**Distance to the site's neighbours and change in volume per atom computed for a set of point defects in crystals that contain germanium**

We report the distance to the site's neighbours and change in volume per atom of 10 point defects in crystals that contain germanium. All values were computed with PBE in GPAW 26.7.0.

```
crystal     crystal structure                      defect  mean distance to neighbours (Å)  change in volume (%)
Nb3Ge                   Pm-3n                      25% Bi                            2.996                 3.351
Si2GeC                  P-4m2   P-doped, cell of 32 atoms                            2.281                -0.809
ZrTiSi2Ge2                 C2                      25% Al                            2.846                 1.749
SiGeO4                     C2                     6.25% N                            1.716                -0.187
Si3Ge5                     Cm                     16.7% P                            2.436                 0.147
Ge                   P6_3/mmc                    3.12% In                            2.601                 1.411
Si5Ge7                     Cm                       10% P                            2.414                -0.053
SiGe3                      Cm  Ga-doped, cell of 24 atoms                            2.449                 0.269
Si7Ge3                     Cm                    11.1% In                            2.583                 1.431
Si5Ge3                   P3m1  As-doped, cell of 32 atoms                            2.464                 0.070
```

A larger change in volume per atom usually goes with a larger distance to the site's neighbours in this set. Compare SiGeO4 with 6.25% N with P-doped Si2GeC. The change in volume per atom is larger for SiGeO4 with 6.25% N (-0.187 % against -0.809 %). The distance to the site's neighbours is smaller for SiGeO4 with 6.25% N (1.716 Å against 2.281 Å). The change in volume per atom spans from -0.809 % for P-doped Si2GeC to 3.351 % for Nb3Ge with 25% Bi.